The lattice parameter a, band gap and density of states near the Fermi level of 6 crystals of space group Pnnm are given in the table. All of them were obtained from calculations with LDA in GPAW.

| crystal | a (Å) | band gap (eV) | DOS within 0.2 eV of the Fermi level (states/eV per atom) |
|---|---|---|---|
| Co2C | 4.27 | 0.00 | 0.82 |
| CrB4 | 4.65 | 0.00 | 0.08 |
| NiAs2 | 4.66 | 0.00 | 0.40 |
| RuB4 | 4.70 | 0.00 | 0.25 |
| CuSe2 | 4.93 | 0.00 | 0.46 |
| MnCrTe2 | 5.90 | 0.00 | 0.82 |

There is no clear pattern linking the density of states near the Fermi level to the lattice parameter a in these data. The lattice parameter a ranges from 4.27 Å for Co2C up to 5.90 Å for MnCrTe2. Expect LDA band gaps to be smaller than what is measured, as is usually the case.